Calculated entropy at 298 K, heat capacity at 300 K, volume per atom and linear thermal expansion coefficient at 300 K of crystals that contain hafnium

Here we look at 11 crystals that contain hafnium. For each one, PBEsol calculations in VASP gave the entropy at 298 K, heat capacity at 300 K, volume per atom and linear thermal expansion coefficient at 300 K shown in the table.

| crystal | entropy at 298 K (J/(K·mol of atoms)) | isobaric heat capacity at 300 K (J/(K·mol of atoms)) | volume per atom (Å³) | linear thermal expansion at 300 K (×10⁻⁶/K) |
|---|---|---|---|---|
| Hf3Ti (Cu3Au type) | 45 | 25.7 | 20.26 | 8.0 |
| HfCd (P4/nmm) | 44 | 25.3 | 20.60 | 12.3 |
| Hf2Au (I4/mmm) | 46 | 25.0 | 19.73 | 8.7 |
| Hf2Ni2GeSn (P-4m2) | 32 | 23.7 | 17.24 | 7.9 |
| ScHfCo4Si4 (Cmmm) | 23 | 21.7 | 13.09 | 7.7 |
| HfBe (CsCl type) | 26 | 21.1 | 14.77 | 7.5 |
| HfTi2CN2 (I4/mmm) | 18 | 19.3 | 10.36 | 7.5 |
| Hf3NbC4 (Pm-3m) | 19 | 19.0 | 11.87 | 5.7 |
| HfAlB4 (Pmmm) | 14 | 16.3 | 9.10 | 7.4 |
| HfNbB4 (Pmmm) | 13 | 16.3 | 9.39 | 5.4 |
| Hf3TiH8 (I4/mmm) | 12 | 9.7 | 8.10 | 5.7 |

As a rule, the higher the heat capacity at 300 K, the larger the linear thermal expansion coefficient at 300 K, though not without exceptions. HfAlB4 and Hf3NbC4 break the rule: Hf3NbC4 has a higher heat capacity at 300 K (19.0 J/(K·mol of atoms) against 16.3 J/(K·mol of atoms)) and still a smaller linear thermal expansion coefficient at 300 K (5.7 ×10⁻⁶/K against 7.4 ×10⁻⁶/K). The largest linear thermal expansion coefficient at 300 K in the table belongs to HfCd (12.3 ×10⁻⁶/K), the smallest to HfNbB4 (5.4 ×10⁻⁶/K). A similar heat capacity at 300 K does not mean a similar linear thermal expansion coefficient at 300 K. Hf3Ti and HfCd have a heat capacity at 300 K of 25.7 J/(K·mol of atoms) and 25.3 J/(K·mol of atoms), but a linear thermal expansion coefficient at 300 K of 8.0 ×10⁻⁶/K and 12.3 ×10⁻⁶/K.